The 9 crystals of three elements in this table are compared by mean nearest-neighbour distance and formation energy. The calculations used SevenNet-l3i5 and were run in SevenNet 0.13.0.

| crystal | mean nearest-neighbour distance (Å) | formation energy (eV/atom) |
|---|---|---|
| Zr3HfO8 (P-4m2) | 2.086 | -3.35 |
| Zr3TiO8 (Pmm2) | 2.014 | -3.18 |
| Ga3InO6 (R3) | 1.975 | -1.73 |
| ThNi2Ge2 (I4/mmm) | 2.555 | -0.72 |
| Ti6Si2B (P-62m) | 2.508 | -0.69 |
| AlInP2 (Ima2) | 2.431 | -0.43 |
| Pd4Si3Ge (R3) | 2.581 | -0.42 |
| Ga2Ni3Sn2 (Cm) | 2.500 | -0.28 |
| AlCu2Ag (P2/m) | 2.675 | -0.05 |

The mean nearest-neighbour distance ranges from 1.975 Å for Ga3InO6 to 2.675 Å for AlCu2Ag. Sorted by formation energy, the crystals fall roughly into the same order by mean nearest-neighbour distance. A higher formation energy usually comes with a larger mean nearest-neighbour distance. The tendency does not hold for Ga3InO6 and Zr3HfO8. The formation energy of Ga3InO6, -1.73 eV/atom, is higher than that of Zr3HfO8, -3.35 eV/atom, but its mean nearest-neighbour distance, 1.975 Å, is smaller than the 2.086 Å of Zr3HfO8. A further case is given by AlInP2, whose formation energy is -0.43 eV/atom and thus higher than that of ThNi2Ge2 (-0.72 eV/atom). Its mean nearest-neighbour distance, however, is smaller: 2.431 Å for AlInP2 against 2.555 Å for ThNi2Ge2.